## Electron affinity, minimum direct gap, surface energy and ionisation energy across films that contain mercury

I calculated the electron affinity, minimum direct gap, surface energy and ionisation energy for 10 films that contain mercury with r2SCAN, using GPAW 26.7.0, and put the results in the table below.

```
crystal	crystal structure	film	electron affinity (eV)	minimum direct gap (eV)	surface energy (J/m²)	ionisation energy (eV)
Zn2HgTe3(11-20)	P3m1	4.4 Å	3.323	2.2	0.19	5.520
Mg4HgTe5(100)	I-4	5.1 Å	3.535	2.4	0.49	5.862
MgHgTeSe(11-20)	R3m	6.7 Å	3.743	1.8	0.31	5.559
HgCdTe2(11-20)	P3m1	11.5 Å	4.105	1.3	0.18	5.397
CdHgS2(100)	Pca2_1	7.2 Å	4.371	1.7	0.29	6.044
MgHg2S3(11-20)	P3m1	8.2 Å	4.407	1.7	0.36	6.122
ZnHg2Te3(010)	Imm2	20.6 Å	4.442	0.7	0.17	5.177
ZnHgTeSe(11-20)	P3m1	12.9 Å	4.500	1.0	0.21	5.544
HgSe(10-10)	P3_121	9.8 Å	4.535	1.6	0.33	6.069
HgS(110)	zinc blende	22.9 Å	5.370	0.4	0.25	5.756
```

The highest surface energy here belongs to Mg4HgTe5(100), at 0.49 J/m². The lowest surface energy belongs to ZnHg2Te3(010), at 0.17 J/m². As a rule, a higher ionisation energy goes along with a higher surface energy in this table, though it doesn't hold for every pair. One exception is HgSe(10-10) compared with Mg4HgTe5(100): the ionisation energy of HgSe(10-10) is higher (6.069 eV against 5.862 eV), but its surface energy is lower, at 0.33 J/m² against 0.49 J/m². The mean surface energy is 0.39 J/m² among the 3 crystals that contain magnesium and 0.23 J/m² among the remaining ones.